**Computed lattice parameter b, lattice parameter a, density and formation energy for crystals of space group Immm that contain tellurium**

Here are lattice parameter b, lattice parameter a, density and formation energy of 10 crystals of space group Immm that contain tellurium. Every number comes from a WC calculation in SIESTA. Keep in mind that a calculation like this says nothing about whether each crystal can actually be made, and some are purely hypothetical.

| crystal | b (Å) | a (Å) | density (g/cm³) | formation energy (eV/atom) |
|---|---|---|---|---|
| Al3GaTe3Se | 5.779 | 5.7575 | 5.3 | −0.3354 |
| AlGaIn2Te3Se | 6.000 | 5.9892 | 6.2 | −0.3102 |
| Sn3TeSe2 | 6.141 | 4.3258 | 6.2 | −0.4297 |
| Ge2SnTe3 | 6.112 | 4.3060 | 6.3 | −0.1608 |
| GaIn3Te3Se | 6.085 | 6.0403 | 6.6 | −0.3277 |
| Cd3TeSe2 | 5.813 | 4.0545 | 7.1 | −0.4303 |
| Pb3TeSe2 | 6.277 | 4.4191 | 8.2 | −0.5351 |
| MgHg2TeSe2 | 5.809 | 4.0156 | 8.3 | −0.4971 |
| ZnHg2TeSe2 | 5.699 | 3.9450 | 9.1 | −0.2362 |
| Hg2PbTeSe2 | 6.138 | 4.1569 | 9.4 | −0.2898 |

- The largest lattice parameter a in the table belongs to GaIn3Te3Se (6.0403 Å), the smallest to ZnHg2TeSe2 (3.9450 Å).
- Crystals with a higher density tend to have a smaller lattice parameter a, though not without exceptions.
- GaIn3Te3Se goes against this: its density is higher than that of Sn3TeSe2 (6.6 g/cm³ against 6.2 g/cm³), yet its lattice parameter a is larger (6.0403 Å against 4.3258 Å).
- Pb3TeSe2 and Ge2SnTe3 are another exception: Pb3TeSe2 has the higher density (8.2 g/cm³ against 6.3 g/cm³), yet its lattice parameter a is larger (4.4191 Å against 4.3060 Å).